r2SCAN calculations in GPAW 26.7.0 gave the densities listed here for 18 crystals that contain tellurium. The mean atomic mass is not a calculated result but follows from the formula.

| crystal | density (g/cm³) | mean atomic mass (u) |
|---|---|---|
| Bi2TeO2 (I4/mmm) | 9.432 | 116 |
| AuSbTeSe (R3m) | 8.643 | 131 |
| Ag2Te (P2_1/c) | 8.263 | 114 |
| Pb8Te7Se (Fmm2) | 7.914 | 164 |
| HgTe (P6_3/mmc) | 7.553 | 164 |
| BeHg2Te3 (P3m1) | 7.070 | 132 |
| Hg2Pb2TeSe3 (Fmm2) | 6.805 | 148 |
| HgPbTe2 (P-4m2) | 6.629 | 166 |
| Ge2BiSbTe5 (Cm) | 6.305 | 124 |
| ZnCdCu4Ge2Te8 (C2) | 5.957 | 100 |
| Ge2TeSe (Cm) | 5.701 | 88 |
| BeCdTeSe (Pmm2) | 5.369 | 82 |
| Cd2TeS (Cm) | 5.363 | 96 |
| Mg2ZnCdTe2O2 (Pm) | 5.362 | 64 |
| Zn2TeS (R3m) | 5.082 | 73 |
| CaCu2GeTe4 (I-4) | 5.074 | 94 |
| SrMgTeSe (R3m) | 4.628 | 80 |
| KLiTe (P4/nmm) | 3.207 | 58 |

Bi2TeO2 has the highest density in the table, 9.432 g/cm³, and KLiTe the lowest, 3.207 g/cm³. Crystals with a higher mean atomic mass mostly have a higher density as well. The trend fails for HgPbTe2 against Bi2TeO2. With the higher mean atomic mass (166 u against 116 u), HgPbTe2 has the lower density (6.629 g/cm³ against 9.432 g/cm³). Volume per atom is 41.5 Å³ for HgPbTe2 and 20.3 Å³ for Bi2TeO2. This difference is why HgPbTe2 is less dense despite its heavier atoms.